This table gathers change in volume per atom and distance to the site's neighbours for 15 point defects in crystals that contain tantalum. All of them came from PET-OMAD-S calculations run in UPET.

| crystal | crystal structure | defect | change in volume (%) | mean distance to neighbours (Å) |
|---|---|---|---|---|
| Ta5NbC6 | Pmmm | 10% Mo | -0.52 | 2.232 |
| Ta | bcc | 3.12% Mo | -0.47 | 2.763 |
| TaPbS2 | P6_3/mmc | In-doped, cell of 32 atoms | -0.46 | 2.881 |
| Ta2WMoSi8 | Cmm2 | 16.7% Nb | 0.00 | 2.650 |
| Ta3Pb | Pm-3n | 4.17% Nb | 0.01 | 3.086 |
| TaNbSi2 | Pmm2 | 12.5% Ga | 0.02 | 2.844 |
| ScTaMo4 | F-43m | Zr-doped, cell of 24 atoms | 0.21 | 3.117 |
| TiTaSiGe | Pmm2 | 25% Al | 0.21 | 2.802 |
| TaNb2CN2 | Immm | 10% Hf | 0.53 | 2.204 |
| Ti2Ta2NbC5 | R3m | 16.7% Hf | 0.75 | 2.243 |
| Ta4As3P | C2 | Sb-doped, cell of 32 atoms | 1.39 | 2.700 |
| Ta2NbN3 | P-6 | 25% Zr | 1.50 | 2.121 |
| Ta3CN2 | P-6m2 | Sb-doped, cell of 24 atoms | 2.27 | 2.379 |
| TiTaSi2 | P-6m2 | 25% Zr | 2.57 | 2.833 |
| Ti3Ta2Nb3C4 | P3m1 | 25% Cl | 12.20 | 2.758 |

Among these crystals, Ti3Ta2Nb3C4 with 25% Cl had the largest change in volume per atom, at 12.20 %, and Ta5NbC6 with 10% Mo the smallest, at -0.52 %. In this table, the change in volume per atom and the distance to the site's neighbours showed no clear relation to each other. The 4 crystals that contain titanium had a mean change in volume per atom of 3.93 %, the rest one of 0.41 %.